The table summarizes GLLB-SC results from GPAW for the band gaps of 13 crystals that contain oxygen. The crystal structures had been relaxed beforehand with PBEsol. Only the mean atomic mass is not computed here. It is fixed by the formula of each crystal.

\begin{tabular}{lrr}
\hline
crystal & mean atomic mass (u) & band gap (eV) \\
\hline
HfSnO4 (P-4m2) & 60.2 & 3.96 \\
W3MoO12 (I4mm) & 52.5 & 1.81 \\
HfTiO4 (C2) & 48.4 & 4.71 \\
Zr3HfO8 (Cmmm) & 48.3 & 6.75 \\
TaAlO4 (C2/c) & 45.3 & 5.64 \\
BaCaTi2O6 (Fm-3m) & 36.9 & 3.89 \\
MgZn2O3 (Immm) & 33.8 & 3.48 \\
ScAlGa2O6 (R3) & 30.7 & 6.89 \\
AlAsO4 (I-4) & 27.7 & 7.95 \\
Sc2TiSiO7 (Cm) & 25.3 & 6.76 \\
KAlSiO4 (P31c) & 22.6 & 8.63 \\
Li8HfO6 (R-3) & 22.0 & 8.99 \\
SiO2 (P6\_422) & 20.0 & 9.56 \\
\hline
\end{tabular}

The band gap spans from 1.81 eV for W3MoO12 up to 9.56 eV for SiO2. Broadly, crystals with a higher mean atomic mass tend to have a smaller band gap. Not every crystal follows this pattern. Compare HfTiO4 and MgZn2O3, whose mean atomic mass values are 48.4 u and 33.8 u, respectively. Although the mean atomic mass of HfTiO4 is higher, its band gap (4.71 eV) is larger than that of MgZn2O3 (3.48 eV). Splitting the table helps here: the 3 crystals that contain silicon average 8.32 eV in band gap, the remaining ones 5.41 eV.